For 8 point defects in crystals that contain sulfur, the maximum atomic spin moment and gap between filled and empty levels were calculated with rVV10 using VASP 6.6.1, and the results are collected below.

```
crystal   crystal structure                                                            defect  max. spin moment of an atom (μB)  gap between filled and empty levels (eV)
Sb2S3                  Pnma                                        As-doped, cell of 40 atoms                               0.3                                     0.257
Sn2SeS               Pmn2_1                                                          12.5% Al                               0.1                                     0.161
NiPS3                  C2/m                                      Ni vacancy, cell of 29 atoms                               1.1                                     0.000
ZrS3                 P2_1/m  N-doped, +2% biaxial strain in the (001) plane, cell of 32 atoms                               0.3                                     0.517
S                      P3_2                          far pair of Co dopants, cell of 27 atoms                               1.5                                     0.114
GeSnS3               P2_1/c                                        Br-doped, cell of 40 atoms                               0.2                                     0.157
CoC2S2N2               C2/m                                       S vacancy, cell of 27 atoms                               0.9                                     0.000
WS2                P6_3/mmc                                        Fe-doped, cell of 24 atoms                               1.8                                     0.000
```

Across the table, a larger maximum atomic spin moment generally occurs with a smaller gap between filled and empty levels. N-doped ZrS3 runs against this trend: its maximum atomic spin moment is larger than that of Sn2SeS with 12.5% Al (0.3 μB against 0.1 μB), yet its gap between filled and empty levels is larger (0.517 eV against 0.161 eV).